Ionisation energy, band gap and electron affinity of films that contain bismuth

We calculated the ionisation energy, band gap and electron affinity of 6 films that contain bismuth with rSCAN, using VASP, and collect the values below. The crystal structures had been relaxed with PBEsol before these calculations.

| crystal | crystal structure | film | ionisation energy (eV) | band gap (eV) | electron affinity (eV) |
|---|---|---|---|---|---|
| BiSb(11-20) | R3m | 6.7 Å | 4.6 | 0.29 | 4.357 |
| BiSbSe3(010) | Cc | 14.9 Å | 5.0 | 0.86 | 4.156 |
| AgBi2S3Br(010) | P2_1/m | 10.0 Å | 5.5 | 1.35 | 4.143 |
| TlBiS2(11-20) | R-3m | 8.2 Å | 4.9 | 1.72 | 3.203 |
| Ga5In3Bi2N10(11-20) | – | 8 Å, Bi at the surface | 4.9 | 1.75 | 3.163 |
| Bi2O3(010) | P2_1/c | 12.1 Å | 5.3 | 2.49 | 2.793 |

Of all entries, BiSb(11-20) has the largest electron affinity, 4.357 eV, and Bi2O3(010) the smallest, 2.793 eV. The ranking by electron affinity is the exact reverse of the ranking by band gap.